**Values of maximum atomic spin moment and maximum gap near the Fermi level across carbon-doped crystals**

Using VASP 6.6.1 at the PBE level, we calculated the maximum atomic spin moment and maximum gap near the Fermi level of 20 carbon-doped crystals. The table summarizes the results.

```
crystal	crystal structure	defect	max. spin moment of an atom (μB)	max. gap near the Fermi level (eV)
Si5GeN8	Cc	C-doped, cell of 28 atoms	0.373	2.852
Si2N2O	Cmc2_1	C-doped, cell of 30 atoms	0.372	3.486
Si2GeN4	Pm	C-doped, cell of 28 atoms	0.365	2.313
Ge2SiN4	I-42d	C-doped, cell of 28 atoms	0.360	0.971
Si3N4	P6_3/m	C-doped, cell of 42 atoms	0.358	2.733
Mg2SiSnN4	I-4	C-doped, cell of 40 atoms	0.333	1.008
YScAl4N6	Cm	C-doped, cell of 36 atoms	0.320	1.672
BN	–	C-doped, sheet, cell of 32 atoms	0.284	3.470
Ca3PCl3	Pm-3m	C-doped, cell of 28 atoms	0.277	1.427
Li16Nb2N8O	R-3	C-doped, cell of 27 atoms	0.275	2.748
ZnAl6SiN8	Pm	C-doped, cell of 32 atoms	0.269	2.324
Al2InN3	Cmc2_1	C-doped, cell of 36 atoms	0.263	1.482
Ti4SN4O	Cm	C-doped, cell of 30 atoms	0.262	0.981
Ga5InN6	Cm	C-doped, cell of 36 atoms	0.252	0.464
Y3BePS4	P-43m	C-doped, cell of 36 atoms	0.250	1.272
Sc3AlGa2N6	Cm	C-doped, cell of 36 atoms	0.250	1.555
YAlInN3	P3m1	C-doped, cell of 24 atoms	0.248	0.895
TaNO	P2_1/c	C-doped, cell of 24 atoms	0.231	1.160
AlIn2N3	P3m1	C-doped, cell of 36 atoms	0.223	0.270
AlGaIn2N4	Pm	C-doped, cell of 32 atoms	0.169	0.728
```

- In most cases, the maximum gap near the Fermi level is larger where the maximum atomic spin moment is larger.
- The trend does not hold for C-doped Ge2SiN4 and C-doped ZnAl6SiN8. Although the maximum atomic spin moment of C-doped Ge2SiN4 is larger (0.360 μB versus 0.269 μB), its maximum gap near the Fermi level, 0.971 eV, is smaller than that of C-doped ZnAl6SiN8, 2.324 eV.
- At the extremes of maximum gap near the Fermi level lie C-doped Si2N2O, with 3.486 eV, and C-doped AlIn2N3, with 0.270 eV.